## Table of density of states near the Fermi level and Fermi velocity for crystals of space group P4mm

For 10 crystals of space group P4mm, the density of states near the Fermi level and Fermi velocity were computed with r2SCAN, using GPAW. The results are given in the table. All structures used here were first relaxed with PBEsol. The mean atomic mass is included for reference. It is fixed by the formula, not computed. Calculations of this kind do not tell us whether all of these crystals can actually be made, and some of them exist only on paper.

```
crystal   DOS within 0.2 eV of the Fermi level (states/eV per atom)  mean Fermi velocity (×10⁵ m/s)  mean atomic mass (u)
TiAlCoRh                                                      0.585                             2.9                    59
TiVMnRu                                                       0.254                             4.6                    64
Ti2AlCu                                                       0.718                             2.7                    47
PtIrSiGe                                                      0.346                             5.7                   122
Ti2CoCu                                                       0.830                             2.5                    55
TaNbW2                                                        0.587                             7.4                   160
NbW2Mo                                                        0.415                             7.8                   139
NiPdSi2                                                       0.263                             6.7                    55
AlGaNiRu                                                      0.324                             5.6                    64
Ti2CuRu                                                       0.849                             2.9                    65
```

The Fermi velocity is highest for NbW2Mo (7.8 ×10⁵ m/s) and lowest for Ti2CoCu (2.5 ×10⁵ m/s). The Fermi velocity and the mean atomic mass tend to go together in this table: a higher Fermi velocity usually comes with a higher mean atomic mass. The trend does not hold for NiPdSi2 and Ti2CuRu. The Fermi velocity is 6.7 ×10⁵ m/s for NiPdSi2 and 2.9 ×10⁵ m/s for Ti2CuRu, while the mean atomic mass is 55 u and 65 u respectively, so the mean atomic mass of NiPdSi2 is lower. Although the Fermi velocity of PtIrSiGe (5.7 ×10⁵ m/s) is close to that of AlGaNiRu (5.6 ×10⁵ m/s), their mean atomic masses differ clearly, at 122 u and 64 u. The 5 crystals that contain titanium have a mean Fermi velocity of 3.1 ×10⁵ m/s, compared with 6.6 ×10⁵ m/s for the others.